Table of calculated density and mean nearest-neighbour distance for crystals of space group P3m1

The table below lists the density and mean nearest-neighbour distance of 14 crystals of space group P3m1, calculated at the r2SCAN level with VASP. The mean atomic mass is not a calculated result but follows directly from the chemical formula.

| crystal | density (g/cm³) | mean atomic mass (u) | mean nearest-neighbour distance (Å) |
|---|---|---|---|
| Si5C3 | 3.003 | 22.06 | 1.9008 |
| Si3Sn4Pb9 | 7.076 | 151.49 | 2.8097 |
| V3Pd3Pt2Ge2 | 9.624 | 100.75 | 2.5056 |
| SiGe11 | 5.067 | 68.92 | 2.4412 |
| TiW3N4 | 11.500 | 81.93 | 1.9579 |
| Zn2CuO3 | 5.747 | 40.38 | 1.9520 |
| Zn3HgS4 | 5.178 | 65.62 | 2.3548 |
| SrAl2InAs | 4.272 | 66.27 | 2.7898 |
| La2Lu2Y2O9 | 7.393 | 63.30 | 2.3048 |
| IrRu3 | 15.022 | 123.86 | 2.6406 |
| NbWMo | 12.564 | 124.23 | 2.7641 |
| In3Sb2N | 5.923 | 100.33 | 2.5073 |
| CdZnS2 | 4.476 | 60.48 | 2.3868 |
| Pt5Rh2Ru7 | 15.722 | 134.91 | 2.6378 |

In general, a larger mean nearest-neighbour distance goes along with a higher mean atomic mass in this set. For SrAl2InAs and V3Pd3Pt2Ge2 the tendency does not hold. With 2.7898 Å, the mean nearest-neighbour distance of SrAl2InAs is larger than the 2.5056 Å of V3Pd3Pt2Ge2, yet its mean atomic mass, 66.27 u, is lower than 100.75 u. The mean nearest-neighbour distance ranges from 1.9008 Å for Si5C3 to 2.8097 Å for Si3Sn4Pb9. Although Si3Sn4Pb9 and SrAl2InAs have nearly the same mean nearest-neighbour distance (2.8097 Å and 2.7898 Å), their mean atomic masses differ clearly, at 151.49 u and 66.27 u.